### Table of change in volume per atom, substitution energy and distance to the site's neighbours for nitrogen-doped crystals

For 16 nitrogen-doped crystals I computed change in volume per atom, substitution energy and distance to the site's neighbours at the SevenNet-0 level in SevenNet. The table gives the values.

\begin{tabular}{lrrrrr}
\hline
crystal & crystal structure & defect & change in volume (\%) & substitution energy (eV) & mean distance to neighbours (Å) \\
\hline
Al3In5Sb6P2 & Pm & N-doped, cell of 32 atoms & -3.3 & 0.914 & 2.062 \\
Zr5Al2C3 & R-3m & N-doped, cell of 30 atoms & -0.5 & -1.834 & 2.296 \\
Ta3NbO10 & Amm2 & N-doped, cell of 28 atoms & 1.4 & 4.920 & 2.022 \\
SrTiO3 & I4/mcm & N-doped, cell of 40 atoms & 0.6 & 4.581 & 1.897 \\
Ga3InCd2O8 & R-3m & N-doped, cell of 28 atoms & 0.7 & 4.397 & 2.071 \\
SiO2 & C2 & N-doped, cell of 24 atoms & 1.1 & 5.332 & 1.711 \\
Hf2TiSnO8 & P2 & N-doped, cell of 48 atoms & 0.3 & 4.557 & 1.995 \\
KO & P-62m & N-doped, cell of 36 atoms & 2.4 & 2.518 & 1.333 \\
Mg2TiGeO6 & R3 & N-doped, cell of 40 atoms & 0.8 & 4.788 & 2.039 \\
SrSnO3 & Imma & N-doped, cell of 40 atoms & 0.5 & 4.922 & 2.135 \\
MgZnO2 & P-4m2 & N-doped, cell of 32 atoms & 0.4 & 4.788 & 2.008 \\
HfTaAlC & P-3m1 & N-doped, cell of 32 atoms & -0.4 & -0.714 & 2.203 \\
Ti4O5 & I4/m & N-doped, cell of 36 atoms & -0.4 & 1.871 & 2.042 \\
SiC & P6\_3mc & N-doped, cell of 32 atoms & -0.6 & -1.483 & 1.907 \\
SnSO & P2\_13 & N-doped, cell of 48 atoms & -0.2 & 3.409 & 2.082 \\
Mg3Zn5O8 & Pm & N-doped, cell of 32 atoms & 0.1 & 4.177 & 1.972 \\
\hline
\end{tabular}

Sorting by change in volume per atom shows a tendency: the crystals with a larger change in volume per atom mostly have a higher substitution energy. An exception is N-doped KO: its change in volume per atom (2.4 %) is larger than that of N-doped MgZnO2 (0.4 %), yet its substitution energy (2.518 eV) is lower than that of N-doped MgZnO2 (4.788 eV).

Defect energies are for neutral defects, with atoms exchanged with the pure elements.